# Calculated formation energy and lattice parameter a for crystals with the rock-salt structure

Below, the formation energy and lattice parameter a are listed for 10 crystals with the rock-salt structure. These values were obtained from calculations with rVV10 in Quantum ESPRESSO 7.5. The column with the mean atomic mass is given by the formula alone and is not a calculated result.

| crystal | formation energy (eV/atom) | mean atomic mass (u) | a (Å) |
|---|---|---|---|
| BN | 0.590 | 12 | 3.5392 |
| SiC | 0.605 | 20 | 4.0839 |
| GeS | -0.379 | 52 | 5.5067 |
| InN | 0.242 | 64 | 4.7490 |
| InP | 0.012 | 73 | 5.5842 |
| InSe | -0.458 | 97 | 5.9558 |
| GeTe | -0.093 | 100 | 6.0977 |
| PbS | -0.698 | 120 | 6.0060 |
| InTe | -0.306 | 121 | 6.3143 |
| PbTe | -0.409 | 167 | 6.5615 |

- The formation energy is highest for SiC (0.605 eV/atom) and lowest for PbS (-0.698 eV/atom).
- The formation energy and the mean atomic mass broadly run in opposite directions: the crystals with a higher formation energy mostly have a lower mean atomic mass.
- An exception is seen with InTe and InSe: InTe has the higher formation energy (-0.306 eV/atom against -0.458 eV/atom), yet its mean atomic mass (121 u) is higher than that of InSe (97 u).